Using SevenNet and SevenNet-0, we obtained the mean nearest-neighbour distance and formation energy of 10 crystals that contain germanium, listed in the table that follows.

| crystal | mean nearest-neighbour distance (Å) | formation energy (eV/atom) |
|---|---|---|
| Si3Ge (Cmcm) | 2.382 | -0.01 |
| GeC (P6_3mc) | 1.991 | 0.41 |
| Ge3As4 (P6_3) | 2.494 | 0.13 |
| PdGe (P2_13) | 2.480 | -0.42 |
| GeSnO4 (C2/m) | 1.799 | -1.46 |
| GeO2 (Fd-3m) | 1.730 | -1.54 |
| Zr3Cu4Ge2 (P-62m) | 2.555 | -0.48 |
| NiRuSiGe (Pm) | 2.402 | -0.44 |
| SiGe7 (P3m1) | 2.459 | 0.00 |
| GeSnPb6C6 (R3m) | 2.330 | 1.28 |

GeSnPb6C6 has the highest formation energy in the table, at 1.28 eV/atom, and GeO2 has the lowest formation energy, at -1.54 eV/atom. The formation energy and the mean nearest-neighbour distance vary largely independently of each other across the table.